## Band gap and density in a set of crystals of space group P-6m2

For 7 crystals of space group P-6m2, the band gap and density given below were calculated with PBE+D2 using Quantum ESPRESSO 7.5. Unlike the other columns, the mean atomic mass comes directly from the formula, not from the calculations.

\begin{tabular}{lrrr}
\hline
crystal & mean atomic mass (u) & band gap (eV) & density (g/cm³) \\
\hline
Ni2SbAs & 78.52 & 0.000 & 8.34 \\
Co2AgPd & 83.04 & 0.000 & 10.28 \\
Ni2PI & 68.81 & 0.000 & 6.94 \\
Co2PI & 68.94 & 0.000 & 7.43 \\
KSr2AsCl2 & 60.03 & 0.593 & 3.13 \\
KSr2AsBr2 & 74.84 & 0.625 & 3.61 \\
KSr2AsI2 & 90.51 & 0.989 & 3.94 \\
\hline
\end{tabular}

- A larger band gap tends to go with a lower density in this table.
- For KSr2AsI2 and KSr2AsCl2, the band gap is 0.989 eV and 0.593 eV, and the density is 3.94 g/cm³ and 3.13 g/cm³. Here the crystal with the larger band gap has the higher density, against the tendency.
- Averaged over the 3 crystals that contain potassium, the density is 3.56 g/cm³. For the remaining crystals the mean is 8.25 g/cm³.
- Replacing one element by the next one down its group raises the density each time: KSr2AsCl2 3.13 g/cm³, KSr2AsBr2 3.61 g/cm³, KSr2AsI2 3.94 g/cm³.